Computed lattice parameter b, mean nearest-neighbour distance and density of states near the Fermi level for crystals of space group Pmmm

For 12 crystals of space group Pmmm, we calculated the lattice parameter b, mean nearest-neighbour distance and density of states near the Fermi level with rev-vdW-DF2 in VASP, and the results are collected in the table below.

| crystal | b (Å) | mean nearest-neighbour distance (Å) | DOS within 0.2 eV of the Fermi level (states/eV per atom) |
|---|---|---|---|
| HfTi2TaSi4 | 4.51 | 2.614 | 0.571 |
| Cu2SeI2 | 3.97 | 2.453 | 1.007 |
| Cu2SeCl2 | 3.61 | 2.253 | 0.789 |
| Cu2SBr2 | 3.72 | 2.306 | 0.954 |
| Al3Ni | 3.63 | 2.634 | 0.419 |
| Cu2TeBr2 | 4.22 | 2.403 | 0.757 |
| Ru3Mo | 3.82 | 2.680 | 0.997 |
| Ti2TaNbSi4 | 4.53 | 2.576 | 0.471 |
| Cu2Br2O | 3.80 | 2.155 | 1.147 |
| Al3Ag | 4.05 | 2.831 | 0.327 |
| La2AlFeO6 | 3.81 | 2.051 | 0.278 |
| Cu2SeBr2 | 3.76 | 2.371 | 0.874 |

Of all entries, Cu2Br2O has the highest density of states near the Fermi level (1.147 states/eV per atom) and La2AlFeO6 the lowest (0.278 states/eV per atom). Comparing the mean nearest-neighbour distance with the density of states near the Fermi level across the table reveals no clear trend.